### Maximum zone-centre phonon frequency without LO shift and lattice parameter a of crystals of space group Pmm2 that contain arsenic from calculation

The table below lists the maximum zone-centre phonon frequency without LO shift and lattice parameter a of 15 crystals of space group Pmm2 that contain arsenic, all of which were calculated with PBE in GPAW 26.7.0.

| crystal | max. phonon at Γ, no LO shift (cm⁻¹) | a (Å) |
|---|---|---|
| InBSbAs | 618 | 3.37 |
| AlBSbAs | 542 | 3.82 |
| GaBSbAs | 543 | 3.83 |
| AlTlAsP | 384 | 4.14 |
| Al4SbAs3 | 363 | 4.14 |
| GaTlAsP | 303 | 4.16 |
| AlGaIn2As4 | 330 | 4.21 |
| AlGaSbAs | 332 | 4.23 |
| InTlAsP | 279 | 4.33 |
| AlInSbAs | 317 | 4.36 |
| GaInSbAs | 216 | 4.36 |
| CaZnAsI | 274 | 4.36 |
| GaInBiAs | 204 | 4.41 |
| BaPbAsBr | 167 | 4.44 |
| CaMgAsI | 325 | 4.54 |

The maximum zone-centre phonon frequency without LO shift and the lattice parameter a broadly move in opposite directions, so that crystals whose maximum zone-centre phonon frequency without LO shift is higher usually have a smaller lattice parameter a. Not all crystals follow the trend, as CaMgAsI and GaInSbAs show. The maximum zone-centre phonon frequency without LO shift is higher for CaMgAsI (325 cm⁻¹ versus 216 cm⁻¹), but the lattice parameter a of CaMgAsI, 4.54 Å, is larger than that of GaInSbAs, 4.36 Å. The lattice parameter a spans a range from 3.37 Å for InBSbAs up to 4.54 Å for CaMgAsI. Whether every one of these crystals can be made is not something these calculations reveal, and some of them exist only on paper.